For 8 crystals that contain nitrogen, the band gaps were calculated with PBE using CP2K 2026.2, and the results are collected in the following table. All structures entering these calculations had previously been relaxed with LDA. The column for the mean atomic mass requires no calculation, as its values are determined by the chemical formula alone.

```
crystal,structure,band gap (eV),mean atomic mass (u)
AlGaInN3,P2_1,1.88,42.26
Zr4Hf2C3N3,C2/m,0.00,66.66
Hf2CN,C2/m,0.00,95.75
Hf3W3C2N4,P321,0.00,97.25
NbWCN,Cm,0.00,75.69
SiGe5N8,I-4,2.54,35.95
CuPN2,I-42d,1.82,30.63
Sc3In2N5,Immm,0.99,43.45
```

Taking the 4 crystals that contain carbon as one group, their mean band gap comes to 0.00 eV, against 1.81 eV for all other crystals in the table. The mean atomic mass and the band gap broadly move in opposite directions. Where the mean atomic mass is higher, the band gap is usually smaller. Comparing AlGaInN3 with CuPN2 shows a departure from the tendency: AlGaInN3 has the higher mean atomic mass (42.26 u versus 30.63 u) but the larger band gap (1.88 eV versus 1.82 eV). Compared with measurement, band gaps from PBE are usually too small.